How crystals that contain titanium compare in effective hole mass, formation energy, minimum direct gap and mean nearest-neighbour distance

Using VASP 6.6.1 and r2SCAN, we calculated the effective hole mass, formation energy, minimum direct gap and mean nearest-neighbour distance for 7 crystals that contain titanium, and the table shows the results.

| crystal | hole mass (mₑ) | formation energy (eV/atom) | minimum direct gap (eV) | mean nearest-neighbour distance (Å) |
|---|---|---|---|---|
| Ba2CaTi3O9 (P-3m1) | 1.2 | -3.43 | 2.425 | 2.1350 |
| TiSn2Pb3O9 (Pm) | 0.8 | -1.93 | 2.634 | 2.0664 |
| TiCdCu2Te4 (I-42m) | 0.5 | -0.40 | 0.655 | 2.6273 |
| TiRhAs (half-Heusler) | 0.5 | -1.02 | 2.009 | 2.5375 |
| Sr3HfTiO7 (I4mm) | 1.4 | -3.51 | 2.582 | 2.1331 |
| Ti2SnPb3O9 (P4mm) | 0.6 | -2.24 | 2.469 | 2.0562 |
| TiGeSn2Se4S4 (C2) | 0.9 | -0.57 | 1.345 | 2.3230 |

- The minimum direct gap generally moves against the formation energy. Crystals with a higher formation energy mostly show a smaller minimum direct gap, even if not all of them do.
- Compare TiSn2Pb3O9 with Ba2CaTi3O9. TiSn2Pb3O9 has a higher formation energy, -1.93 eV/atom against -3.43 eV/atom, and still its minimum direct gap, at 2.634 eV, is larger than that of Ba2CaTi3O9, at 2.425 eV.
- On average, the formation energy is -2.78 eV/atom for the 4 crystals that contain oxygen and -0.66 eV/atom for the others.